## A table of calculated ionisation energy and mean nearest-neighbour distance for films with (010) faces

We calculated the ionisation energy and mean nearest-neighbour distance of 15 films with (010) faces with PBEsol, using the unnamed code, and collected the results in the table below.

```
crystal,crystal structure,film,ionisation energy (eV),mean nearest-neighbour distance (Å)
Cu2GeS3(010),Imm2,5.5 Å,4.93,2.20
Zn4CdTeSe4(010),Imm2,8.2 Å,5.02,2.44
In2O3(010),Pbcn,5.5 Å,6.34,2.08
HfTiSe4(010),Pc,19.4 Å,5.69,2.56
Ga2In2BiP3(010),Cm,4.1 Å,5.07,2.40
PdSeS(010),Pca2_1,11.4 Å,4.46,2.27
ZnHg3Te2Se2(010),Cm,4.4 Å,5.25,2.54
Ge3Sn3Te3SeS2(010),Cm,18.6 Å,4.60,2.67
SiO2(010),Pna2_1,7.0 Å,7.98,1.58
Ga3InSbAs3(010),Cm,10.4 Å,4.84,2.49
RbTlTe(010),Pnma,5.1 Å,2.88,3.19
GeTe2O6(010),P2_1/c,13.8 Å,6.78,1.89
AlIn4Sb2P3(010),Cm,4.3 Å,5.28,2.49
KInI2(010),–,"12 Å, K at the surface",3.48,3.34
Na2CeYSe4(010),C2/m,4.2 Å,3.31,2.75
```

- The extremes of the mean nearest-neighbour distance were 3.34 Å for KInI2(010) and 1.58 Å for SiO2(010).
- The mean nearest-neighbour distance tended to fall as the ionisation energy rose.
- The tendency did not hold for HfTiSe4(010) compared with PdSeS(010): with a higher ionisation energy (5.69 eV against 4.46 eV), HfTiSe4(010) had a larger mean nearest-neighbour distance, 2.56 Å against 2.27 Å.